**Calculated effective hole mass and band gap across crystals that contain selenium**

The values of effective hole mass and band gap in the table come from rMGGAC calculations in VASP 6.6.1 on 7 crystals that contain selenium. The structures come from a prior relaxation with r2SCAN. The formula alone fixes the mean atomic mass, so the calculations do not affect it.

```
crystal              hole mass (mₑ)  mean atomic mass (u)  band gap (eV)
Mg3ZnSe4 (P-43m)              0.567                  56.8           3.55
Li2YSbTe2Se2 (P2/m)           0.293                  79.7           1.23
Li2YSbSe4 (P2/m)              0.327                  67.6           1.78
Li2YSbTeSe3 (Pm)              0.361                  73.6           1.59
Li2YSbTe3Se (Pm)              0.345                  85.8           1.32
Be4Se3O (P-43m)               0.507                  36.1           2.43
YAgSe2 (P3m1)                 0.835                  88.7           2.40
```

Mg3ZnSe4 shows the largest band gap in the table (3.55 eV), while Li2YSbTe2Se2 shows the smallest (1.23 eV). A larger band gap tends to go with a larger effective hole mass in this set. One exception involves Mg3ZnSe4 and YAgSe2. The band gap of Mg3ZnSe4 is larger (3.55 eV against 2.40 eV), but its effective hole mass is smaller (0.567 mₑ against 0.835 mₑ). The mean band gap reaches 1.48 eV among the 4 crystals that contain antimony and 2.79 eV among the rest.